## Table of band gaps for crystals of three elements

Below, the band gaps are listed for 16 crystals of three elements. These values were obtained from calculations with HSE06 in VASP. Before these calculations, the structures were relaxed with PBEsol. The column with the mean atomic mass is given by the formula alone and is not a calculated result.

| crystal | mean atomic mass (u) | band gap (eV) |
|---|---|---|
| Zn3BN3 (P4/mmm) | 36 | 0.0 |
| TiVSi4 (F222) | 35 | 0.0 |
| TaNbSb2 (Imm2) | 129 | 0.0 |
| YSc4N5 (R-3m) | 34 | 0.8 |
| AlGa5Sb6 (P3m1) | 92 | 0.9 |
| Ga4InAs5 (I-4) | 77 | 1.1 |
| Si3Pb3N8 (R3) | 58 | 1.4 |
| AlIn5P6 (P-4m2) | 66 | 1.8 |
| Al3AsP2 (Imm2) | 36 | 2.2 |
| Cs2SnBr6 (Fm-3m) | 96 | 2.4 |
| LaNbO4 (P-4m2) | 49 | 2.8 |
| KNbO3 (R3m) | 36 | 3.8 |
| SiGe3O8 (Cmmm) | 31 | 4.3 |
| LaLuO3 (P-3m1) | 72 | 5.6 |
| AlGaO3 (R3c) | 29 | 5.8 |
| ZrHf3O8 (Pmm2) | 63 | 6.1 |

No clear tendency is found when the mean atomic mass is compared with the band gap in this set. The 6 crystals that contain oxygen have a mean band gap of 4.7 eV, and the others one of 1.1 eV.